**The formation energy and mean nearest-neighbour distance of crystals of space group I4/mmm compared**

Here we look at 10 crystals of space group I4/mmm. Their formation energy and mean nearest-neighbour distance, given in the table, come from calculations with PET-MAD-S 1.6 carried out in UPET. Only the mean atomic mass does not stem from the calculations, since the formula already determines it.

```
crystal     formation energy (eV/atom)  mean nearest-neighbour distance (Å)  mean atomic mass (u)
InAu3Sb2                         −0.04                                2.796                   158
V4Zn5                            −0.08                                2.548                    59
TiGe2                            −0.20                                2.755                    64
Na2PdH4                          −0.29                                1.886                    22
Pb8Te4SeS3                       −0.54                                3.127                   146
SrN2                             −0.65                                1.663                    39
BaZn2P2                          −0.85                                2.648                    66
ZrV3N4                           −1.28                                2.083                    38
Rb2CdCl4                         −1.91                                2.789                    61
Na3ScCl4F2                       −2.54                                2.342                    29
```

The mean nearest-neighbour distance is largest for Pb8Te4SeS3, at 3.127 Å, and smallest for SrN2, at 1.663 Å. The mean nearest-neighbour distance and the mean atomic mass tend to rise together: where the mean nearest-neighbour distance is larger, the mean atomic mass is usually higher too. Rb2CdCl4 and BaZn2P2 go against this tendency. Rb2CdCl4 has the larger mean nearest-neighbour distance (2.789 Å against 2.648 Å), yet its mean atomic mass is lower: 61 u against 66 u.